**Comparing crystals of space group Fd-3m that contain oxygen by minimum optical phonon frequency and refractive index**

The table brings together 10 crystals of space group Fd-3m that contain oxygen and their minimum optical phonon frequency and refractive index, every figure the result of a calculation with PBEsol, run in VASP.

| crystal | min. optical phonon at Γ (cm⁻¹) | long-wavelength refractive index |
|---|---|---|
| In2Ge2O7 | 57.3 | 2.2 |
| Lu2Si2O7 | 43.4 | 2.0 |
| NaTaO3 | 28.2 | 2.1 |
| TiO2 | 17.4 | 1.8 |
| La2Ti2O7 | -68.8 | 2.5 |
| SiO2 | -85.8 | 1.4 |
| RbAlO2 | -143.0 | 1.7 |
| GeO2 | -151.5 | 1.5 |
| AlTlO2 | -181.7 | 2.3 |
| V2Cd2O7 | -377.9 | 3.5 |

No crystal in the table has a refractive index above that of V2Cd2O7, which comes to 3.5, and none falls below that of SiO2, at 1.4. Knowing the minimum optical phonon frequency of a crystal in this table tells one little about its refractive index.

The phonon frequencies are tabulated below. By convention, imaginary frequencies are given as negative numbers, and any such value indicates that the structure is unstable in this arrangement.